A table of crystals that contain boron with their elastic constant C44 and volume per atom

The table lists 6 crystals that contain boron with their elastic constant C44 and volume per atom, calculated with BLYP in VASP 6.6.1.

| crystal | structure | C44 (GPa) | volume per atom (Å³) |
|---|---|---|---|
| MoB2 | P6/mmm | 111 | 9.14 |
| YB6 | Pm-3m | 35 | 10.00 |
| BP | wurtzite | 136 | 12.12 |
| WB2 | P6/mmm | 89 | 9.23 |
| LuB6 | Pm-3m | 20 | 9.87 |
| LaB6 | Pm-3m | 88 | 10.48 |

The elastic constant C44 ranges from 20 GPa for LuB6 to 136 GPa for BP. No clear link between volume per atom and elastic constant C44 can be seen in these values.